This entry gives the calculated density and volume per atom for 8 crystals of two elements, obtained with PBEsol+rVV10 in Quantum ESPRESSO.

| crystal | density (g/cm³) | volume per atom (Å³) |
|---|---|---|
| PdPt (R-3m) | 17.4 | 14.3 |
| PbO (P4/nmm) | 10.3 | 18.0 |
| MnNi3 (Cu3Au type) | 9.2 | 10.4 |
| TlBr (CsCl type) | 8.5 | 27.7 |
| TiMo (Cmmm) | 7.9 | 15.1 |
| TiNi (CsCl type) | 6.9 | 12.8 |
| TiAs (NiAs type) | 6.1 | 16.8 |
| MoS2 (R3m) | 5.4 | 16.3 |

No clear pattern connects the densities in this table with the volumes per atom. The mean atomic mass divided by the volume per atom gives the density. The factor 1.6605 converts from u per Å³ to g/cm³. No crystal here exceeds TlBr in volume per atom (27.7 Å³), and none falls below MnNi3 (10.4 Å³).